### Computed formation energy, net spin moment per atom and volume per atom for crystals of four elements

Below are 9 crystals of four elements with their formation energy, net spin moment per atom and volume per atom. We computed them with PBEsol, using VASP 6.6.1.

| crystal | structure | formation energy (eV/atom) | net moment per atom (μB) | volume per atom (Å³) |
|---|---|---|---|---|
| LaCeCo2Si2 | P4mm | -0.6859 | 0.24 | 18.27 |
| MnAl2RePb2 | P-4m2 | 0.2032 | 0.46 | 18.97 |
| Mn3ZnAl5Cu3 | P4mm | -0.2069 | 0.53 | 12.71 |
| FeCoPtMo | P4/mmm | -0.1174 | 0.86 | 12.94 |
| AlWMo3S8 | R3m | -0.8991 | 0.02 | 17.36 |
| Fe2CoCu3Pt2 | Pmm2 | -0.0199 | 1.05 | 12.32 |
| Nd2AlGaO6 | R-3 | -3.0366 | 0.60 | 10.88 |
| KVAgF6 | F-43m | -2.4472 | 0.11 | 16.61 |
| InRePb2O6 | Fm-3m | -1.3267 | 0.20 | 13.47 |

The volume per atom and the net spin moment per atom mostly run against each other: a larger volume per atom usually means a smaller net spin moment per atom. MnAl2RePb2 and KVAgF6 break the trend. With 18.97 Å³, the volume per atom of MnAl2RePb2 is larger than the 16.61 Å³ of KVAgF6. The net spin moment per atom of MnAl2RePb2 is larger, though: 0.46 μB against 0.11 μB. Crystals that contain cobalt (3 of them) average 0.72 μB in net spin moment per atom, the rest 0.32 μB. Fe2CoCu3Pt2 has the largest net spin moment per atom, at 1.05 μB. AlWMo3S8 has the smallest net spin moment per atom, at 0.02 μB.